All values in the table were calculated with PBE in VASP and give the outward shift of the neighbours and maximum shift of a host atom of 10 point defects in crystals that contain antimony.

| crystal | crystal structure | defect | mean outward shift of neighbours (Å) | max. shift of a host atom (Å) |
|---|---|---|---|---|
| Ga3SbS4 | I4/mmm | S vacancy (next to 5 Ga and 1 Sb), cell of 31 atoms | -0.6 | 2.663 |
| TiPbSb2 | R3m | Ti-on-Pb antisite, cell of 28 atoms | -0.4 | 0.407 |
| Al2SbAs | R3m | Al vacancy (next to 1 As and 3 Sb), cell of 27 atoms | -0.3 | 0.420 |
| Ga3InSb4 | P-43m | Sb vacancy, cell of 31 atoms | -0.3 | 1.253 |
| Al4SbAs2P | P3m1 | Al vacancy (next to 4 As), cell of 31 atoms | -0.1 | 0.157 |
| CsSb2S4 | P-1 | S vacancy (site 4 of 4), cell of 27 atoms | -0.1 | 0.382 |
| Al3In2SbAs4 | R3m | Al vacancy (site 1 of 3), cell of 29 atoms | -0.1 | 0.589 |
| RuSbAs | Pmn2_1 | Sb-on-As antisite, −1% biaxial strain in the (010) plane, cell of 24 atoms | 0.1 | 0.138 |
| Al2In3Sb3As2 | R3m | Sb-on-In antisite (next to 1 As and 3 Sb), cell of 30 atoms | 0.1 | 0.309 |
| Ga2SbP | P-4m2 | Sb-on-P antisite, cell of 32 atoms | 0.2 | 0.217 |

The outward shift of the neighbours is largest for the Sb-on-P antisite in Ga2SbP (0.2 Å) and smallest for the S vacancy in Ga3SbS4 (-0.6 Å). Crystals with a larger maximum shift of a host atom tend to have a smaller outward shift of the neighbours. Compared with the Ti-on-Pb antisite in TiPbSb2, the Al vacancy in Al3In2SbAs4 has the larger maximum shift of a host atom (0.589 Å against 0.407 Å), yet its outward shift of the neighbours is larger, at -0.1 Å against -0.4 Å. The Sb-on-In antisite in Al2In3Sb3As2 and the Al vacancy in Al4SbAs2P also run counter to the trend, with maximum shift of a host atom values of 0.309 Å and 0.157 Å but outward shift of the neighbours values of 0.1 Å and -0.1 Å, respectively, i.e., a larger maximum shift of a host atom but a larger outward shift of the neighbours for the Sb-on-In antisite in Al2In3Sb3As2.